Oxygen vacancies: defect formation energy and maximum shift of a host atom

Each of the 17 oxygen vacancies in this table has its defect formation energy and maximum shift of a host atom given, calculated with r2SCAN in the unnamed plane-wave code.

| crystal | crystal structure | defect | defect formation energy (eV) | max. shift of a host atom (Å) |
|---|---|---|---|---|
| Hf6O | P-31c | O vacancy, cell of 41 atoms | 0.1 | 0.013 |
| Y2O3 | R-3c | O vacancy, cell of 29 atoms | 0.7 | 0.090 |
| CsIO3 | R3m | O vacancy, cell of 34 atoms | 1.8 | 0.213 |
| Cu6SnO8 | Fm-3m | O vacancy, cell of 29 atoms | 2.2 | 0.296 |
| InCu3O2 | R-3m | O vacancy, cell of 23 atoms | 2.4 | 1.030 |
| Ca3ZnCu2O6 | P2/m | O vacancy (site 4 of 4), cell of 23 atoms | 2.7 | 0.167 |
| GaInO3 | Cm | O vacancy (site 2 of 6), cell of 29 atoms | 2.9 | 0.437 |
| K2RuMoO6 | P4/mmm | O vacancy (next to 2 Ru), cell of 29 atoms | 3.4 | 0.242 |
| BaSnP2O8 | C2/m | O vacancy (site 2 of 3), cell of 35 atoms | 4.2 | 0.311 |
| ScZn3GaO6 | R3m | O vacancy (site 1 of 6), cell of 32 atoms | 4.5 | 0.129 |
| TiO2 | P4_2/mnm | O vacancy, cell of 47 atoms | 5.1 | 0.342 |
| TaNbO5 | Pm | O vacancy (next to 2 Ta), cell of 27 atoms | 5.7 | 0.313 |
| Nb2CO | Imm2 | O vacancy, cell of 35 atoms | 5.8 | 0.022 |
| SrW4O12 | Im-3m | O vacancy, cell of 33 atoms | 5.9 | 0.174 |
| MgZnSiO4 | Imma | O vacancy (next to 1 Mg, 2 Si and 1 Zn), cell of 27 atoms | 6.1 | 0.707 |
| Sc3InO | Pm-3m | O vacancy, cell of 34 atoms | 6.9 | 0.029 |
| La2O3 | P-3m1 | O vacancy (4-fold site), cell of 29 atoms | 6.9 | 0.099 |

Between the maximum shift of a host atom and the defect formation energy there is no clear pattern here.

These are neutral defects. Atoms removed or added are exchanged with the pure elements.